This table covers 7 crystals of the CsCl type. Its columns give the volume per atom and density. The numbers come from PBE calculations run in the unnamed plane-wave code. The average atomic mass is given for reference. It follows from the formula of each crystal.

| crystal | volume per atom (Å³) | density (g/cm³) | mean atomic mass (u) |
|---|---|---|---|
| HF | 6.19 | 2.68 | 10.0 |
| LiRu | 12.12 | 7.40 | 54.0 |
| MoP | 13.55 | 7.78 | 63.5 |
| TiSi | 15.10 | 4.18 | 38.0 |
| MnSb | 19.16 | 7.66 | 88.3 |
| SiBi | 23.92 | 8.23 | 118.5 |
| SnTe | 28.88 | 7.08 | 123.2 |

Let us start with the volume per atom. SnTe has the largest volume per atom in the table, at 28.88 Å³. HF has the smallest, at 6.19 Å³. There is a tendency in the table. Crystals with a higher mean atomic mass generally show a larger volume per atom. It holds for most crystals, but not necessarily for all. The trend has exceptions, and LiRu and TiSi are one example. LiRu has a higher mean atomic mass than TiSi (54.0 u versus 38.0 u). Still, the volume per atom of LiRu is smaller (12.12 Å³ versus 15.10 Å³).